None of the values in this table are measured. The mean nearest-neighbour distance and density of these 9 crystals that contain nickel come from PET-OMat-S calculations carried out in UPET 0.3.1. The mean atomic mass follows from the formula of each crystal and was not calculated.

| crystal | structure | mean nearest-neighbour distance (Å) | mean atomic mass (u) | density (g/cm³) |
|---|---|---|---|---|
| In2NiAu4Sn | Pmm2 | 2.757 | 149 | 12.24 |
| Co2NiAg | Pmm2 | 2.497 | 71 | 9.33 |
| Ni2CuSn | Amm2 | 2.570 | 75 | 9.33 |
| Fe2Co2NiPd | P3m1 | 2.487 | 66 | 9.25 |
| Co3NiGe4 | R3 | 2.389 | 66 | 8.66 |
| TiAl4Ni15 | P4/mmm | 2.511 | 52 | 7.61 |
| Al8Co3Ni4Rh | P4/mmm | 2.495 | 46 | 6.27 |
| Al5Fe2Ni3 | C2/m | 2.458 | 42 | 5.91 |
| NiS | Cmc2_1 | 2.177 | 45 | 4.76 |

- Of all the crystals listed, In2NiAu4Sn has the largest mean nearest-neighbour distance (2.757 Å) and NiS the smallest (2.177 Å).
- A higher density usually goes with a larger mean nearest-neighbour distance in this table. This is a tendency, and it has exceptions.
- The tendency does not hold everywhere. Take Fe2Co2NiPd and TiAl4Ni15: Fe2Co2NiPd has the higher density, 9.25 g/cm³ against 7.61 g/cm³, but its mean nearest-neighbour distance of 2.487 Å is smaller than the 2.511 Å of TiAl4Ni15.
- Here is a further case. Compare Co3NiGe4, whose density is 8.66 g/cm³, with Al8Co3Ni4Rh, whose density is 6.27 g/cm³. Although Co3NiGe4 has the higher density, its mean nearest-neighbour distance of 2.389 Å is smaller than the 2.495 Å found for Al8Co3Ni4Rh.